The table contains 11 films that contain molybdenum. For each crystal it shows the density of states near the Fermi level and work function, calculated with SCAN in GPAW. The crystal structures were relaxed beforehand with a different method, PBEsol.

| crystal | crystal structure | film | DOS within 0.2 eV of the Fermi level (states/eV per atom) | work function (eV) |
|---|---|---|---|---|
| W2MoSi6(100) | – | 12 Å, Si at the surface | 0.286 | 4.823 |
| WMoSi2As2(100) | – | 8 Å, As at the surface | 0.680 | 4.855 |
| TaMoSi2Ge2(100) | – | 8 Å, Ge at the surface | 0.557 | 4.341 |
| TiMoN(110) | I4_1md | 4.4 Å | 0.933 | 3.654 |
| TaMoSi2GeC(100) | – | 8 Å, C at the surface | 0.454 | 4.640 |
| Ag2Pt4Mo3(001) | – | 12 Å, Ag at the surface | 0.708 | 4.700 |
| TiTaMoSi2Ge(100) | – | 8 Å, Ti at the surface | 0.604 | 3.423 |
| TaW2Mo(010) | – | 9 Å, Ta at the surface | 0.621 | 4.850 |
| IrMo(11-20) | WC type | 9.6 Å | 0.903 | 4.568 |
| WMoSi4(100) | Cmmm | 9.0 Å | 0.409 | 4.292 |
| TaMo4(0001) | R-3m | 13.7 Å | 0.642 | 4.012 |

Of all crystals in the table, TiMoN(110) has the highest density of states near the Fermi level and W2MoSi6(100) the lowest. There is no clear trend linking the work function to the density of states near the Fermi level in this set of crystals. W2MoSi6(100) and TaW2Mo(010) have nearly the same work function (4.823 eV and 4.850 eV), but clearly different densities of states near the Fermi level (0.286 states/eV per atom and 0.621 states/eV per atom).